For 13 crystals that contain carbon I calculated the maximum atomic spin moments with LDA, running the calculations in GPAW 26.7.0. The table lists the results. Before these calculations, the crystal structures were relaxed with PBEsol. The mean atomic mass is not a result of the calculations. It follows directly from each formula.

| crystal | max. spin moment of an atom (μB) | mean atomic mass (u) |
|---|---|---|
| CrW2As2C (Amm2) | 0.412 | 97 |
| CrW2CN2 (Imm2) | 2.104 | 77 |
| HfVSiC (R3m) | 0.066 | 67 |
| Co3C (Pnma) | 0.916 | 47 |
| Nb2CrCN2 (Imm2) | 1.640 | 46 |
| NbCrCN (R3m) | 1.551 | 43 |
| VMoC2 (P3m1) | 0.001 | 43 |
| ZrTi2CrC4 (C2/m) | 0.719 | 36 |
| Cr4CN3 (Cmmm) | 1.555 | 33 |
| Ti2Cr2CN3 (Cmmm) | 1.207 | 32 |
| VC (P6_3/mmc) | 0.000 | 31 |
| TiCrCN (R3m) | 0.764 | 31 |
| CeH3C3O6 (R3m) | 0.916 | 21 |

Across this table, the maximum atomic spin moment shows no clear dependence on the mean atomic mass. In this table CrW2CN2 reaches the largest maximum atomic spin moment, 2.104 μB, while VC has the smallest maximum atomic spin moment, 0.000 μB. I split the table into the 3 crystals that contain vanadium and the others. The mean maximum atomic spin moment is 0.022 μB for the first group and 1.178 μB for the second.